Using PBEsol in GPAW, we calculated the effective electron mass and band gap of 6 crystals that contain strontium, and the results are collected in the table below. The mean atomic mass needs no calculation of this kind, as it follows from the formula alone.

```
crystal,electron mass (mₑ),band gap (eV),mean atomic mass (u)
Sr3GeSe (P3m1),0.2,0.39,82.89
SrTaSbO6 (F-43m),0.4,2.92,54.04
BaSrHf2O6 (Fm-3m),0.5,3.58,67.79
Sr3ZrHf2O9 (P4/mmm),0.5,3.45,57.00
RbSrInP2 (P-4m2),0.2,0.42,69.97
Sr2Ca2GeSn (Pmn2_1),0.2,0.32,74.46
```

The band gap spans the range from 0.32 eV for Sr2Ca2GeSn to 3.58 eV for BaSrHf2O6. Where the effective electron mass is larger, the band gap is usually larger as well. Averaged over the 3 crystals that contain oxygen, the band gap is 3.32 eV. For the others, it is 0.38 eV. PBEsol generally underestimates band gaps compared with measured values.